The table lists the lattice parameter b, density and lattice parameter c of 6 crystals of space group Pmmm, calculated with SCAN in GPAW 26.7.0. The mean atomic mass is not a calculated result but follows directly from the chemical formula.

```
crystal	b (Å)	density (g/cm³)	c (Å)	mean atomic mass (u)
TaW2Mo	4.465	16.7	4.51	161.15
TaVW2	4.433	16.1	4.43	149.89
TiTaW2	4.407	15.4	4.59	149.12
Al3Ag	4.018	4.8	5.73	47.20
TiAl3	3.942	3.3	5.49	32.20
Al3Ni	3.550	4.2	5.63	34.91
```

- In general, the lattice parameter c is smaller where the lattice parameter b is larger.
- One deviation concerns TaW2Mo and TaVW2: with 4.465 Å against 4.433 Å, TaW2Mo has the larger lattice parameter b, yet its lattice parameter c, 4.51 Å, is larger than the 4.43 Å of TaVW2.
- The largest lattice parameter c in the table is found for Al3Ag, with 5.73 Å. The smallest lattice parameter c is that of TaVW2, with 4.43 Å.
- The mean lattice parameter c is 4.51 Å over the 3 entries that contain tantalum and 5.62 Å over all other entries.